**Crystals that contain barium: net spin moment per atom and formation energy**

We calculated the net spin moment per atom and formation energy of 7 crystals that contain barium with PBE, using VASP 6.6.1. The table collects the results.

```
crystal     structure  net moment per atom (μB)  formation energy (eV/atom)
KBaFe4As4        Cmmm                      0.00                       -0.43
BaHfFe2O6          R3                      0.00                       -2.20
Ba2LiV2Ge        Fddd                      0.00                        0.28
BaSrTiRuO6     P4/nmm                      0.10                       -2.45
Ba2ZrRuO6        C2/m                      0.20                       -2.41
Ba2TaCoO6      P4/mmm                      0.30                       -2.48
BaSrDyNbO6      F-43m                      0.50                       -3.03
```

Crystals with a higher formation energy mostly have a smaller net spin moment per atom. BaSrTiRuO6 and Ba2ZrRuO6 are one counterexample. The formation energy of Ba2ZrRuO6 (-2.41 eV/atom) is higher than that of BaSrTiRuO6 (-2.45 eV/atom), but the net spin moment per atom of Ba2ZrRuO6 (0.20 μB) is larger than that of BaSrTiRuO6 (0.10 μB). Not all of these crystals are necessarily makeable, and the calculations do not show which are. Some exist only on paper.